## Computed maximum gap near the Fermi level and outward shift of the neighbours for point defects in crystals that contain gallium

The maximum gap near the Fermi level and outward shift of the neighbours in this table came from PBEsol calculations run in the unnamed code, one for each of the 10 point defects in crystals that contain gallium.

| crystal | crystal structure | defect | max. gap near the Fermi level (eV) | mean outward shift of neighbours (Å) |
|---|---|---|---|---|
| Mg2Al3GaO8 | R-3m | Ga-on-Mg antisite, cell of 28 atoms | 3.678 | 0.01 |
| Sc2GaInO6 | R3 | In-on-Ga antisite, cell of 40 atoms | 3.248 | 0.12 |
| AlGa2InO6 | R3 | In-on-Al antisite, cell of 40 atoms | 2.550 | 0.17 |
| Al2GaN3 | P3m1 | N vacancy (site 5 of 6), cell of 47 atoms | 2.336 | -0.04 |
| AlGa2N3 | Imm2 | N vacancy (next to 1 Al and 3 Ga), cell of 29 atoms | 2.086 | -0.06 |
| AlGa2P3 | P3m1 | Al-on-Ga antisite (site 3 of 4), cell of 48 atoms | 1.427 | 0.00 |
| Ga3InN4 | P6_3mc | Ga-on-In antisite, cell of 48 atoms | 1.162 | -0.15 |
| Ga5As4P | Cm | P-on-As antisite (site 2 of 4), cell of 30 atoms | 0.702 | -0.07 |
| GaIn2As3 | Imm2 | As vacancy (next to 1 Ga and 3 In), cell of 29 atoms | 0.383 | -0.26 |
| Al2Ga2SbAs3 | Amm2 | As vacancy (site 2 of 2), cell of 47 atoms | 0.360 | -0.36 |

Looking down the outward shift of the neighbours column, the In-on-Al antisite in AlGa2InO6 came out on top with 0.17 Å, while the As vacancy in Al2Ga2SbAs3 was at the other end with -0.36 Å. There was a rough trend: a larger outward shift of the neighbours tended to come with a larger maximum gap near the Fermi level. An exception we marked was the In-on-Al antisite in AlGa2InO6. Its outward shift of the neighbours of 0.17 Å was larger than the 0.01 Å of the Ga-on-Mg antisite in Mg2Al3GaO8, but its maximum gap near the Fermi level of 2.550 eV came out smaller than the 3.678 eV of the Ga-on-Mg antisite in Mg2Al3GaO8.